Calculated mean nearest-neighbour distance and surface energy of films with (001) faces that contain oxygen

Below are 13 films with (001) faces that contain oxygen. Their mean nearest-neighbour distance and surface energy were calculated using rigid-ion Morse as implemented in LAMMPS.

```
crystal	crystal structure	film	mean nearest-neighbour distance (Å)	surface energy (J/m²)
SrO(001)	rock salt	7.8 Å	2.5727	0.6
Sr2TiO4(001)	I4/mmm	6.3 Å	2.1827	0.7
CaO(001)	rock salt	9.6 Å	2.3874	0.8
Li2O(001)	Pnma	14.6 Å	1.9606	0.8
ZnSnO3(001)	C2/m	17.4 Å	1.9591	1.1
CaTiO3(001)	Pnma	8.0 Å	1.9785	1.7
ZrO2(001)	I4_1/amd	5.4 Å	2.0870	1.7
SrSnO3(001)	Pnma	8.7 Å	2.0976	1.7
SrZrO3(001)	Pnma	11.7 Å	2.1624	1.9
ZnSn2O5(001)	Cmcm	15.4 Å	1.9651	2.0
GeSnO4(001)	P2_1/c	9.8 Å	1.8390	2.1
Al2Si2O7(001)	C2/c	4.4 Å	1.5934	2.3
TiGeO4(001)	P-42_1m	11.8 Å	1.8485	2.4
```

Crystals with a larger mean nearest-neighbour distance tend to have a lower surface energy. The tendency does not hold for SrZrO3(001) against Li2O(001): the mean nearest-neighbour distance is larger for SrZrO3(001) (2.1624 Å against 1.9606 Å), whereas its surface energy is higher (1.9 J/m² against 0.8 J/m²). Sr2TiO4(001) and SrZrO3(001) are close in mean nearest-neighbour distance, 2.1827 Å against 2.1624 Å, but not in surface energy, 0.7 J/m² against 1.9 J/m². The surface energy ranges from 0.6 J/m² for SrO(001) to 2.4 J/m² for TiGeO4(001).